### Crystals of space group R-3, bulk modulus, mean nearest-neighbour distance, Debye temperature and density

I ran SevenNet-0+D3(BJ) calculations in SevenNet on 8 crystals of space group R-3 to get their bulk modulus, mean nearest-neighbour distance, Debye temperature and density. The table gives the results.

```
crystal        bulk modulus (GPa)  mean nearest-neighbour distance (Å)  elastic Debye temperature (K)  density (g/cm³)
LiBiO3                         71                                 2.11                            268              7.0
KTaO3                          75                                 2.08                            310              5.8
Na2Sr6BiSbO12                  90                                 2.22                            400              5.5
GaInO3                        177                                 2.00                            455              6.8
ScGaIn2O6                     171                                 2.04                            463              6.1
Lu4Ti3O12                     156                                 2.00                            481              8.3
AlGaIn2O6                     150                                 1.97                            516              6.5
Li8GeO6                       111                                 1.91                            743              3.1
```

- Li8GeO6 has the highest Debye temperature in the table, 743 K, and LiBiO3 the lowest, 268 K.
- As a rule, a larger mean nearest-neighbour distance goes with a lower Debye temperature in this table.
- An exception I find is Na2Sr6BiSbO12, whose mean nearest-neighbour distance (2.22 Å) is larger than that of LiBiO3 (2.11 Å) while its Debye temperature (400 K) is higher than that of LiBiO3 (268 K).

Whether all of these crystals can be made is not something these calculations show. Some of them have only been proposed on paper.